## Calculated density, formation energy and band gap of crystals that contain lithium

For 12 crystals that contain lithium, the density, formation energy and band gap were calculated with PBE, using SIESTA. The results are given in the table below. Unlike the other columns, the mean atomic mass is not calculated but taken from the formula. Not all of the crystals considered here are necessarily accessible, since calculations of this kind do not decide that, and some exist only on paper.

```
crystal         structure  density (g/cm³)  formation energy (eV/atom)  mean atomic mass (u)  band gap (eV)
LiNbF6                R-3              3.1                      -3.243                    27           5.29
LiTa2CuO6             R32              7.9                      -2.389                    53           0.94
LiMnPO4               R-3              3.1                      -2.082                    22           1.91
NaLiH4Cl2O2          Cmcm              1.8                      -1.495                    14           5.33
Li2AuCl3            P-3m1              4.6                      -1.243                    53           1.58
Li2NbVS6              R-3              3.2                      -0.921                    35           0.00
Li2Zn4NiPt           R-3m              8.4                      -0.431                    66           0.00
LiMgSb       half-Heusler              3.8                      -0.371                    51           0.00
LiScC2             P4/nmm              2.9                      -0.348                    19           0.00
LiAu2Pt              P2/m             15.1                      -0.261                   149           0.00
LiAg2Sn           Heusler              7.5                      -0.228                    85           0.00
Li5Mg3               Cmmm              1.1                      -0.050                    13           0.00
```

The density is highest for LiAu2Pt, at 15.1 g/cm³, and lowest for Li5Mg3, at 1.1 g/cm³. The table shows a tendency for the density to be higher in crystals whose mean atomic mass is higher. An exception is found in LiAg2Sn and LiTa2CuO6: although the mean atomic mass of LiAg2Sn is higher (85 u against 53 u), its density is lower than that of LiTa2CuO6 (7.5 g/cm³ against 7.9 g/cm³). The heavier atoms of LiAg2Sn would by themselves raise its density. Its volume per atom, however, is 18.8 Å³, against 11.1 Å³ for LiTa2CuO6, and this is what makes LiAg2Sn the less dense of the two.